The following table reports calculated maximum atomic spin moments for 15 crystals of space group R-3m, obtained with revPBE in SIESTA. All calculations were performed on structures that had previously been relaxed with PBE. The mean atomic mass listed in the table is not a calculated quantity but follows directly from the chemical formula.

| crystal | mean atomic mass (u) | max. spin moment of an atom (μB) |
|---|---|---|
| VAuO2 | 70 | 1.00 |
| NaCrSe2 | 58 | 3.06 |
| CaNi4O8 | 31 | 1.38 |
| FePd | 81 | 2.96 |
| CoAg | 83 | 1.80 |
| CrAgSe2 | 79 | 3.09 |
| LiMnO2 | 23 | 3.72 |
| Co2NiCu | 60 | 1.66 |
| VMnN2 | 33 | 2.89 |
| Li2NbV3O8 | 28 | 1.69 |
| Co2NiIr | 92 | 1.80 |
| Li2NbCr3O8 | 28 | 2.81 |
| FeCo2Ni | 58 | 2.49 |
| Li2NbFe3O8 | 29 | 3.96 |
| LiNiO2 | 24 | 0.79 |

We find no evident connection between the maximum atomic spin moment and the mean atomic mass for this set of crystals. With a maximum atomic spin moment of 3.96 μB, Li2NbFe3O8 stands at the upper end of the range, while LiNiO2, at 0.79 μB, marks the lower end. A comparison of Co2NiCu and Li2NbV3O8 reveals a clear difference in mean atomic mass (60 u and 28 u) despite nearly equal values of the maximum atomic spin moment (1.66 μB and 1.69 μB).